## Calculated density of states near the Fermi level, density of states at the Fermi level and mean nearest-neighbour distance of elemental crystals

The following table summarises the density of states near the Fermi level, density of states at the Fermi level and mean nearest-neighbour distance obtained so far for 9 elemental crystals. Every value comes from a calculation with PBE, run in VASP 6.6.1.

| crystal | DOS within 0.2 eV of the Fermi level (states/eV per atom) | DOS at the Fermi level (states/eV per atom) | mean nearest-neighbour distance (Å) |
|---|---|---|---|
| Ni (fcc) | 1.70 | 1.72 | 2.4887 |
| Co (fcc) | 1.19 | 1.24 | 2.4883 |
| Sb (fcc) | 0.72 | 0.72 | 3.3864 |
| Sb (bcc) | 0.63 | 0.63 | 3.2775 |
| Al (bcc) | 0.42 | 0.42 | 2.8016 |
| Al (hcp) | 0.42 | 0.42 | 2.8401 |
| Al (fcc) | 0.40 | 0.42 | 2.8562 |
| Ag (fcc) | 0.27 | 0.28 | 2.9325 |
| Sn (diamond) | 0.08 | 0.08 | 2.8817 |

In most cases, the crystals whose density of states near the Fermi level is higher are also those whose density of states at the Fermi level is higher. If we group together the 5 crystals that have the fcc structure, their mean density of states near the Fermi level comes to 0.86 states/eV per atom, while the other crystals average 0.39 states/eV per atom. Of all the entries, Ni shows the highest density of states near the Fermi level, namely 1.70 states/eV per atom, and Sn the lowest, namely 0.08 states/eV per atom.